Below are 6 crystals of space group I-4 that contain selenium with their band gap and density, as calculated in SIESTA 5.4.2 with PW91.

| crystal | band gap (eV) | density (g/cm³) |
|---|---|---|
| Cu2ZnSnSe4 | 0.0 | 5.394 |
| Ga2HgSe4 | 1.0 | 5.839 |
| Ga2CdSe4 | 1.3 | 5.036 |
| ZnGa2Se4 | 1.4 | 4.956 |
| HgAl2Se4 | 1.6 | 5.021 |
| CaGa2Se4 | 2.3 | 4.317 |

The highest density in the table belongs to Ga2HgSe4 (5.839 g/cm³), the lowest density to CaGa2Se4 (4.317 g/cm³). On the whole, the density and the band gap move in opposite directions: a higher density tends to come with a smaller band gap. The trend breaks for Ga2HgSe4 and Cu2ZnSnSe4. Ga2HgSe4 has a density of 5.839 g/cm³ and Cu2ZnSnSe4 one of 5.394 g/cm³, yet the band gap is 1.0 eV for Ga2HgSe4 and 0.0 eV for Cu2ZnSnSe4, so larger for Ga2HgSe4.